### The net spin moments per atom of crystals of three elements

For 7 crystals of three elements, the net spin moments per atom were calculated with SCAN using GPAW, and the results are collected in the following table. All calculations start from structures relaxed earlier with rev-vdW-DF2. As for the mean atomic mass, it follows from the formula rather than from the calculations.

```
crystal,structure,net moment per atom (μB),mean atomic mass (u)
MnH2O2,P-3m1,1.00,17.79
ReWS4,P-6m2,0.14,83.05
Na2ReI6,R-3,0.33,110.40
NiICl,R3m,0.67,73.68
MnPSe3,C2/m,0.00,64.56
MnPTe3,C2/m,0.00,93.74
ReWSe4,P-6m2,0.16,114.32
```

As far as this table shows, the mean atomic mass cannot be told from the net spin moment per atom.